Crystals of space group I4/mmm that contain nitrogen, with calculated lattice parameters a

For 9 crystals of space group I4/mmm that contain nitrogen, the lattice parameters a were calculated with optB86b-vdW, using VASP 6.6.1. The results are given in the following table. The mean atomic mass requires no calculation of the kind described here. It is fixed by the formula.

| crystal | mean atomic mass (u) | a (Å) |
|---|---|---|
| Hf2Ti3C2N3 | 57 | 3.1390 |
| FeN | 35 | 2.8588 |
| Zr3C2N | 52 | 3.2933 |
| Ti2NbCN2 | 38 | 3.0624 |
| Zr2HfN3 | 67 | 3.2221 |
| ZrW2N3 | 83 | 3.1185 |
| CrN | 33 | 2.9154 |
| Ti3C2N | 30 | 3.0322 |
| Hf3C2N | 96 | 3.2477 |

The data show that a larger lattice parameter a is usually found alongside a higher mean atomic mass. Against the tendency, ZrW2N3 shows a higher mean atomic mass than Zr3C2N (83 u against 52 u) together with a smaller lattice parameter a (3.1185 Å against 3.2933 Å). FeN and Ti3C2N form a further pair that does not follow the tendency. For FeN the mean atomic mass is 35 u and for Ti3C2N it is 30 u, so the mean atomic mass of FeN is higher. The lattice parameter a of FeN, 2.8588 Å, is still smaller than that of Ti3C2N, 3.0322 Å. The largest lattice parameter a in the table is that of Zr3C2N, at 3.2933 Å, and the smallest is that of FeN, at 2.8588 Å. Averaged over the 3 crystals that contain zirconium, the lattice parameter a is 3.2113 Å, against 3.0426 Å for the remaining crystals.